### Elastic constant C44, elastic constant C13, maximum zone-centre phonon frequency without LO shift and minimum optical phonon frequency of crystals of three elements: calculated values

The table lists the elastic constant C44, elastic constant C13, maximum zone-centre phonon frequency without LO shift and minimum optical phonon frequency of 16 crystals of three elements, which I calculated with MACE-MPA-0 in MACE 0.3.16.

<table>
<tr><th>crystal</th><th>structure</th><th>C44 (GPa)</th><th>C13 (GPa)</th><th>max. phonon at Γ, no LO shift (cm⁻¹)</th><th>min. optical phonon at Γ (cm⁻¹)</th></tr>
<tr><td>LiCuH2</td><td>P4/mmm</td><td>29.2</td><td>29</td><td>1562</td><td>-440.6</td></tr>
<tr><td>TaVC</td><td>P3m1</td><td>77.6</td><td>169</td><td>537</td><td>160.2</td></tr>
<tr><td>CaNiO2</td><td>R-3m</td><td>87.2</td><td>71</td><td>517</td><td>168.2</td></tr>
<tr><td>ZrCrN2</td><td>R-3m</td><td>117.4</td><td>158</td><td>461</td><td>132.7</td></tr>
<tr><td>BeCd4Se5</td><td>I-4</td><td>23.6</td><td>39</td><td>420</td><td>48.5</td></tr>
<tr><td>Al5SbAs4</td><td>I-4m2</td><td>44.4</td><td>62</td><td>344</td><td>63.0</td></tr>
<tr><td>Pt4SiGe3</td><td>I4mm</td><td>26.7</td><td>110</td><td>341</td><td>43.6</td></tr>
<tr><td>Al2PtRh</td><td>P4/mmm</td><td>82.7</td><td>178</td><td>338</td><td>78.5</td></tr>
<tr><td>Nb2SeS</td><td>P-6m2</td><td>120.1</td><td>149</td><td>334</td><td>122.4</td></tr>
<tr><td>ZnCu3S4</td><td>P3m1</td><td>18.1</td><td>48</td><td>308</td><td>48.6</td></tr>
<tr><td>MgHgTe2</td><td>P6_3mc</td><td>10.8</td><td>21</td><td>244</td><td>19.5</td></tr>
<tr><td>Co3Cu3Sn2</td><td>R-3m</td><td>33.1</td><td>93</td><td>215</td><td>66.5</td></tr>
<tr><td>Ca4BiAs</td><td>I4mm</td><td>22.3</td><td>16</td><td>210</td><td>65.3</td></tr>
<tr><td>GaInSb2</td><td>R3m</td><td>18.1</td><td>25</td><td>194</td><td>41.2</td></tr>
<tr><td>Tl3ICl2</td><td>P-6m2</td><td>6.4</td><td>14</td><td>176</td><td>18.7</td></tr>
<tr><td>In2AgAu2</td><td>P-3m1</td><td>14.0</td><td>46</td><td>139</td><td>40.4</td></tr>
</table>

Of all entries, CaNiO2 shows the highest minimum optical phonon frequency, at 168.2 cm⁻¹, while the lowest minimum optical phonon frequency belongs to LiCuH2, at -440.6 cm⁻¹. Most crystals with a higher elastic constant C44 also have a higher minimum optical phonon frequency. An exception to this tendency: LiCuH2 has an elastic constant C44 of 29.2 GPa, above the 18.1 GPa of ZnCu3S4, but its minimum optical phonon frequency (-440.6 cm⁻¹) is lower than that of ZnCu3S4 (48.6 cm⁻¹). For the 3 crystals that contain copper, the minimum optical phonon frequency averages -108.5 cm⁻¹, while the others average 77.1 cm⁻¹. A reminder on reading the table: I write imaginary phonon frequencies with a minus sign, and a structure with any of them is not stable in this form.